Calculated densities of states near the Fermi level of crystals that contain ruthenium

The densities of states near the Fermi level given here for 11 crystals that contain ruthenium were calculated, with PBE as the method and FLEUR as the code. The geometries used here come from an earlier relaxation with PBEsol. Unlike the other columns, the mean atomic mass is simply worked out from the formula.

| crystal | DOS within 0.2 eV of the Fermi level (states/eV per atom) | mean atomic mass (u) |
|---|---|---|
| Ru3Re (P6_3/mmc) | 0.681 | 122.35 |
| NbAlRu2 (Heusler) | 0.077 | 80.51 |
| CuRu (R-3m) | 1.115 | 82.31 |
| GaNi2Ru (Heusler) | 1.397 | 72.04 |
| AlRu2Mo3 (P4/mmm) | 0.744 | 86.16 |
| ZrTaRuN3 (P-6) | 0.590 | 69.21 |
| CuRu2 (fluorite) | 1.430 | 88.56 |
| RuW7 (Im-3m) | 0.723 | 173.49 |
| Ru2SiGe (Pmn2_1) | 0.694 | 75.71 |
| TiCo3Ru3Mo (P-4m2) | 1.027 | 77.98 |
| NiCuRhRu (F-43m) | 1.077 | 81.55 |

Sorting by the density of states near the Fermi level does not put the mean atomic mass in any recognisable order here. CuRu2 has the highest density of states near the Fermi level in the table, 1.430 states/eV per atom, and NbAlRu2 the lowest, 0.077 states/eV per atom. Compare Ru3Re (density of states near the Fermi level 0.681 states/eV per atom, mean atomic mass 122.35 u) with Ru2SiGe (density of states near the Fermi level 0.694 states/eV per atom, mean atomic mass 75.71 u): close in the first, clearly apart in the second.